All values of work function and density of states near the Fermi level in this table come from PBE calculations performed with CP2K on 8 films that contain vanadium. For every crystal, the structure entering these calculations had first been relaxed with PBEsol.

| crystal | crystal structure | film | work function (eV) | DOS within 0.2 eV of the Fermi level (states/eV per atom) |
|---|---|---|---|---|
| NbVS4(100) | Cmmm | 4.1 Å | 5.351 | 0.882 |
| TaVRu2(110) | P4/mmm | 6.2 Å | 4.791 | 1.029 |
| VSbTe4(100) | Pmn2_1 | 7.2 Å | 4.629 | 0.585 |
| TiVSi4(010) | Amm2 | 3.5 Å | 4.581 | 1.157 |
| Ta3Nb2V(010) | – | 14 Å, V at the surface | 4.576 | 1.488 |
| V2SiC(11-20) | R-3m | 8.6 Å | 4.098 | 0.756 |
| ScVSi4(110) | F222 | 6.2 Å | 3.968 | 0.688 |
| TiVGe2(100) | Imm2 | 4.8 Å | 3.894 | 0.894 |

No clear relation between the work function and the density of states near the Fermi level is apparent in this table.